Electron affinity and minimum direct gap of films with (11-20) faces

Below are calculated values of electron affinity and minimum direct gap for 10 films with (11-20) faces. The calculations used HSE06 in VASP. PBEsol was used for the preceding structure relaxation.

| crystal | crystal structure | film | electron affinity (eV) | minimum direct gap (eV) |
|---|---|---|---|---|
| BiAs(11-20) | R3m | 16.7 Å | 4.428 | 0.691 |
| AlInCu2O4(11-20) | P-3m1 | 7.7 Å | 3.754 | 1.553 |
| Al4GaSb5(11-20) | R3m | 8.7 Å | 3.952 | 1.752 |
| GaAlAs2(11-20) | P3m1 | 8.0 Å | 3.671 | 2.346 |
| In2AsP(11-20) | R3m | 4.2 Å | 3.315 | 2.418 |
| GaAs(11-20) | wurtzite | 4.0 Å | 3.442 | 2.476 |
| ZnCd2Te3(11-20) | P3m1 | 4.5 Å | 2.956 | 2.893 |
| Mg4TeSeS2(11-20) | P3m1 | 10.5 Å | 2.947 | 3.187 |
| Mg5SeS4(11-20) | R3m | 8.1 Å | 2.898 | 4.050 |
| Li2BrCl(11-20) | P3m1 | 4.0 Å | 1.678 | 6.789 |

The minimum direct gap tends to fall as the electron affinity rises. Some crystals do not follow this. Al4GaSb5(11-20) and AlInCu2O4(11-20) do not fit the tendency. The electron affinity is 3.952 eV for Al4GaSb5(11-20) and 3.754 eV for AlInCu2O4(11-20). The minimum direct gap is 1.752 eV for Al4GaSb5(11-20) and 1.553 eV for AlInCu2O4(11-20), so the minimum direct gap of Al4GaSb5(11-20) is larger.